**Crystals that contain tin: density, Young's modulus and volume per atom**

Calculations with PBE+D3(BJ), performed in VASP, provide the density, Young's modulus and volume per atom of the 9 crystals that contain tin gathered in the following table. Note that the mean atomic mass is determined by the composition, not by the calculations.

```
crystal,mean atomic mass (u),density (g/cm³),Young's modulus (GPa),volume per atom (Å³)
ZnSnBr6 (R3),82.9,4.686,21,29.389
TiSnSe4 (P3m1),80.4,5.674,48,23.532
CdSnS2 (R3m),73.8,4.562,26,26.868
ZrHfSn2S8 (P3m1),63.6,4.739,57,22.295
MgSn5O6 (Pmm2),59.5,5.673,56,17.413
Sn3Se4S2 (R3),81.8,5.529,52,24.565
ZnCd2SnO4 (Amm2),59.1,7.078,62,13.869
ZrSnTe (P4/nmm),112.5,7.871,149,23.737
BeSnS2 (Cm),48.0,4.047,46,19.679
```

In most cases, a crystal with a higher density than another also has a higher Young's modulus. Not every pair follows this pattern. Although TiSnSe4 has a higher density than ZrHfSn2S8, 5.674 g/cm³ versus 4.739 g/cm³, its Young's modulus of 48 GPa is lower than that of ZrHfSn2S8, which is 57 GPa.